Calculated band gap and volume per atom: crystals that contain calcium

Calculations with r2SCAN in VASP gave band gap and volume per atom for 9 crystals that contain calcium. The table collects the results. No calculation enters the mean atomic mass. It is fixed by the composition.

```json
[
  {"crystal": "SrCaPb6 (P4/mmm)", "band gap (eV)": 0.0, "volume per atom (Å³)": 30.70, "mean atomic mass (u)": 171},
  {"crystal": "Ca4SnBi (P4mm)", "band gap (eV)": 0.0, "volume per atom (Å³)": 33.40, "mean atomic mass (u)": 81},
  {"crystal": "CaInGe (P-62m)", "band gap (eV)": 0.0, "volume per atom (Å³)": 24.55, "mean atomic mass (u)": 76},
  {"crystal": "CaSe (P6_3/mmc)", "band gap (eV)": 2.9, "volume per atom (Å³)": 32.00, "mean atomic mass (u)": 60},
  {"crystal": "Ca3SiTe (P-6m2)", "band gap (eV)": 0.4, "volume per atom (Å³)": 30.39, "mean atomic mass (u)": 55},
  {"crystal": "Ca2TaO4 (Cmce)", "band gap (eV)": 0.0, "volume per atom (Å³)": 13.32, "mean atomic mass (u)": 46},
  {"crystal": "Ca2ZrHfO6 (P4/mmm)", "band gap (eV)": 4.0, "volume per atom (Å³)": 13.70, "mean atomic mass (u)": 45},
  {"crystal": "CaAl2 (cubic Laves)", "band gap (eV)": 0.0, "volume per atom (Å³)": 21.22, "mean atomic mass (u)": 31},
  {"crystal": "Ca2ZnH6 (I4/mmm)", "band gap (eV)": 1.2, "volume per atom (Å³)": 10.04, "mean atomic mass (u)": 17}
]
```

The volume per atom and the mean atomic mass tend to rise together in this table. One exception is CaAl2. Its volume per atom of 21.22 Å³ exceeds the 13.32 Å³ of Ca2TaO4. Its mean atomic mass, 31 u, is nevertheless lower than the 46 u of Ca2TaO4. At 33.40 Å³, Ca4SnBi has the largest volume per atom in the table. At the other end stands Ca2ZnH6, with 10.04 Å³. The volume per atom hardly separates SrCaPb6 (30.70 Å³) from Ca3SiTe (30.39 Å³). The mean atomic mass does, at 171 u against 55 u.